Calculated electron affinity, band gap and ionisation energy of films that contain aluminium

Below are 6 films that contain aluminium. Their electron affinity, band gap and ionisation energy come from calculations with PBE+D3(BJ) in Quantum ESPRESSO. The crystal structures were relaxed with r2SCAN before these calculations.

```
crystal	crystal structure	film	electron affinity (eV)	band gap (eV)	ionisation energy (eV)
Al7Sb2As5(110)	–	14 Å, Sb at the surface	4.4	0.377	4.728
Al2PN(11-20)	P3m1	8.7 Å	3.9	1.121	5.020
AlN(110)	zinc blende	4.6 Å	3.5	1.644	5.110
AlAs(110)	–	14 Å, As at the surface	4.4	0.881	5.293
AlIn2P2N(11-20)	P3m1	7.7 Å	4.4	0.939	5.327
Al7As5P2(110)	–	14 Å, P at the surface	4.5	0.848	5.346
```

The largest band gap belongs to AlN(110), with 1.644 eV. The smallest band gap belongs to Al7Sb2As5(110), with 0.377 eV. The electron affinity and the band gap tend to move in opposite directions. A crystal with a larger electron affinity usually has a smaller band gap.

The trend does not hold for Al7As5P2(110) and Al7Sb2As5(110). Al7As5P2(110) has an electron affinity of 4.5 eV and Al7Sb2As5(110) one of 4.4 eV. Still, the band gap of Al7As5P2(110) is larger: 0.848 eV against 0.377 eV. Taking only the 3 crystals that contain nitrogen, the mean band gap is 1.235 eV. Taking all the others, it is 0.702 eV.